We take 9 crystals of space group C222 and compare their band gaps, calculated with HSEsol using VASP. The atoms sit where a prior PBEsol relaxation put them. No calculation is needed for the mean atomic mass, since the formula fixes it. Keep in mind that these calculations say nothing about whether each crystal can be made. Some are known only on paper.

| crystal | band gap (eV) | mean atomic mass (u) |
|---|---|---|
| Hf2TiO6 | 5.99 | 55.6 |
| Al6BiSbAs4 | 1.48 | 66.0 |
| WMo2Si6 | 0.42 | 60.5 |
| Sc2GeSnSb2S8 | 0.42 | 55.8 |
| HfTi3O8 | 3.68 | 37.5 |
| Si2SnO6 | 5.09 | 30.1 |
| Zr2HfTiO8 | 4.56 | 44.7 |
| TiSi2O6 | 5.93 | 22.2 |
| Ti2GeO6 | 5.40 | 29.4 |

Same band gap roughly, 5.99 eV for Hf2TiO6 and 5.93 eV for TiSi2O6, but a clear gap in mean atomic mass, 55.6 u against 22.2 u. As the band gap goes up, the mean atomic mass mostly goes down. Hf2TiO6 breaks this: its band gap is larger than that of Si2SnO6, 5.99 eV against 5.09 eV, yet its mean atomic mass is higher, 55.6 u against 30.1 u.